## Computed values of lattice parameter a and density for crystals of space group Pmmm that contain carbon

For 13 crystals of space group Pmmm that contain carbon, the lattice parameter a and density were calculated with PET-OMat-S, using UPET 0.3.1, and the results are collected in the following table.

| crystal | a (Å) | density (g/cm³) |
|---|---|---|
| HfTa3C4 | 3.1916 | 13.88 |
| Ta5NbC6 | 3.1683 | 13.15 |
| Ta3NbC4 | 3.1706 | 12.58 |
| ZrTa3C4 | 3.2003 | 12.19 |
| TiTa3C4 | 3.1474 | 12.05 |
| Mn3In2Re3C2 | 4.0106 | 11.95 |
| Hf2TaNbC4 | 3.2477 | 11.05 |
| Fe3Co3Pb2C2 | 3.8948 | 10.97 |
| Lu2CoRhC2 | 3.6023 | 9.95 |
| Ta2NbCr3C6 | 3.0840 | 9.17 |
| YHfC4 | 2.7220 | 8.34 |
| ZrNbCN | 3.2258 | 7.34 |
| NbCr5C6 | 2.9526 | 6.48 |

At one end of the range lies Mn3In2Re3C2, whose lattice parameter a of 4.0106 Å is the largest in the table. At the other end lies YHfC4, with 2.7220 Å. No clear relation between the lattice parameter a and the density can be seen in this table.